## The minimum direct gap, ionisation energy and electron affinity of films that contain arsenic

The values in the table come from optB88-vdW calculations in SIESTA 5.4.2 and give the minimum direct gap, ionisation energy and electron affinity of 8 films that contain arsenic. The crystal structures come from an earlier relaxation with PBE.

```
crystal            crystal structure    film  minimum direct gap (eV)  ionisation energy (eV)  electron affinity (eV)
AlGa2As2N(010)                  Imm2   7.7 Å                    0.210                   4.547                    4.34
In2SbAs(100)                   P-4m2  11.4 Å                    0.378                   4.655                    4.28
AlGa2SbAs2(11-20)               P3m1   6.3 Å                    0.514                   5.048                    4.65
Ga2SbAs(11-20)                   R3m   8.5 Å                    0.840                   4.797                    4.01
SrZn2As2(11-20)                P-3m1   8.5 Å                    0.919                   3.956                    3.04
AlGa2As3(010)                   Imm2  12.2 Å                    1.219                   5.214                    4.12
GaInAs2(11-20)                  P3m1   6.3 Å                    1.255                   5.286                    4.39
In2AsP(110)                    I-42d   4.3 Å                    1.853                   5.288                    3.54
```

The minimum direct gap ranges from 0.210 eV for AlGa2As2N(010) to 1.853 eV for In2AsP(110). In most cases, a crystal with a higher ionisation energy also has a larger minimum direct gap. Compared with SrZn2As2(11-20), In2SbAs(100) has a higher ionisation energy, 4.655 eV against 3.956 eV, but a minimum direct gap that is smaller, 0.378 eV against 0.919 eV. Splitting the table, we find a mean minimum direct gap of 0.577 eV for the 3 crystals that contain antimony and of 1.091 eV for the rest.